### Data for films with (11-20) faces: work function and density of states near the Fermi level

Below are 9 films with (11-20) faces with their work function and density of states near the Fermi level. All values are calculated, with vdW-DF-C09 in SIESTA. I had relaxed the crystal structures with PBEsol before these calculations.

```json
[
  {"crystal": "LiCdO2(11-20)", "crystal structure": "R-3m", "film": "4.8 Å", "work function (eV)": 5.3, "DOS within 0.2 eV of the Fermi level (states/eV per atom)": 0.829},
  {"crystal": "ZnSiBiAs(11-20)", "crystal structure": "R3m", "film": "6.2 Å", "work function (eV)": 4.7, "DOS within 0.2 eV of the Fermi level (states/eV per atom)": 0.473},
  {"crystal": "MoP(11-20)", "crystal structure": "WC type", "film": "9.6 Å", "work function (eV)": 4.6, "DOS within 0.2 eV of the Fermi level (states/eV per atom)": 0.898},
  {"crystal": "HfMoN2(11-20)", "crystal structure": "P-6m2", "film": "4.5 Å", "work function (eV)": 3.5, "DOS within 0.2 eV of the Fermi level (states/eV per atom)": 0.548},
  {"crystal": "CoNiSi4(11-20)", "crystal structure": "R-3m", "film": "7.5 Å", "work function (eV)": 4.9, "DOS within 0.2 eV of the Fermi level (states/eV per atom)": 0.380},
  {"crystal": "Hf4Al2CN(11-20)", "crystal structure": "P-3m1", "film": "8.0 Å", "work function (eV)": 2.9, "DOS within 0.2 eV of the Fermi level (states/eV per atom)": 0.605},
  {"crystal": "ZrHfN2(11-20)", "crystal structure": "P-6m2", "film": "7.9 Å", "work function (eV)": 3.3, "DOS within 0.2 eV of the Fermi level (states/eV per atom)": 0.526},
  {"crystal": "CoCu2Ag(11-20)", "crystal structure": "P-6m2", "film": "7.8 Å", "work function (eV)": 4.3, "DOS within 0.2 eV of the Fermi level (states/eV per atom)": 0.732},
  {"crystal": "CaMgSi(11-20)", "crystal structure": "P-6m2", "film": "11.4 Å", "work function (eV)": 3.3, "DOS within 0.2 eV of the Fermi level (states/eV per atom)": 0.545}
]
```

The work function ranges from 2.9 eV for Hf4Al2CN(11-20) to 5.3 eV for LiCdO2(11-20). Sorting the crystals by work function does not bring their density of states near the Fermi level into any recognisable order. A mean work function of 3.2 eV is found for the 3 crystals that contain hafnium, against 4.5 eV for the remaining ones.